Computed band gaps for crystals of space group P-1

This table lists the band gaps of 13 crystals of space group P-1, calculated with r2SCAN in VASP. For the structures, we relied on a prior relaxation with PBEsol. Unlike the other columns, the mean atomic mass is simply worked out from each formula.

```
crystal,band gap (eV),mean atomic mass (u)
Ca2MgP2H4O10,6.355,17.4
Ca2MgAs2H4O10,4.668,22.0
Ca2MgSb2H4O10,3.332,26.9
SrCdAs2O7,3.162,42.0
Ca2MgBi2H4O10,1.840,36.1
NaMn3CrO8,0.650,28.3
LiMn3CrO8,0.471,27.1
Ca4Zr3HfTe12,0.304,107.2
Sn3TeSeS2,0.000,89.5
AgGeF6,0.000,36.8
Sn3Se2S2,0.000,82.6
CrWMo2B16,0.000,30.0
TiTaNbVSe8,0.000,83.7
```

The series Ca2MgP2H4O10 6.355 eV, Ca2MgAs2H4O10 4.668 eV, Ca2MgSb2H4O10 3.332 eV, Ca2MgBi2H4O10 1.840 eV swaps one element for the next one down its group, and each time the band gap goes down. There is a general tendency here: the band gap is mostly smaller where the mean atomic mass is higher. Not every pair fits. The mean atomic mass of SrCdAs2O7 is higher than that of LiMn3CrO8 (42.0 u against 27.1 u), and still the band gap of SrCdAs2O7 is larger (3.162 eV against 0.471 eV). Ca4Zr3HfTe12 and AgGeF6 also go against the trend. Ca4Zr3HfTe12 has the higher mean atomic mass (107.2 u against 36.8 u), yet its band gap is larger (0.304 eV against 0.000 eV). Although the mean atomic mass of Ca2MgSb2H4O10 (26.9 u) is close to that of LiMn3CrO8 (27.1 u), the band gap is quite different: 3.332 eV for Ca2MgSb2H4O10 and 0.471 eV for LiMn3CrO8.